# Computed maximum atomic spin moment and layer spacing of sheets that contain iodine

This table collects calculated maximum atomic spin moment and layer spacing for 11 sheets that contain iodine. The calculations used rev-vdW-DF2 and were carried out in VASP.

| crystal | form | max. spin moment of an atom (μB) | layer spacing (Å) |
|---|---|---|---|
| Na2ReI6 | 2 layers | 2.299 | 6.48 |
| Cr2SbIBr2 | 2 layers | 3.396 | 7.84 |
| NiICl | 2 layers | 1.284 | 6.09 |
| CrPI | 4 layers | 2.363 | 6.16 |
| NiIBr | 2 layers | 1.263 | 6.30 |
| MnI2 | 3 layers | 4.340 | 6.80 |
| MnNiI2Cl2 | 2 layers | 4.350 | 6.22 |
| FeI2 | 3 layers | 3.361 | 6.72 |
| LiFeI4 | 2 layers | 3.413 | 6.65 |
| MnBi2P2I2 | 2 layers | 4.067 | 13.69 |
| CoI2 | turned 180°, I over I | 0.902 | 6.89 |

Of the crystals in the table, MnNiI2Cl2 has the largest maximum atomic spin moment, at 4.350 μB, and CoI2 has the smallest maximum atomic spin moment, at 0.902 μB. The data give no clear connection between layer spacing and maximum atomic spin moment. A close match in layer spacing (6.16 Å for CrPI, 6.22 Å for MnNiI2Cl2) does not carry over to maximum atomic spin moment, which is 2.363 μB for CrPI and 4.350 μB for MnNiI2Cl2.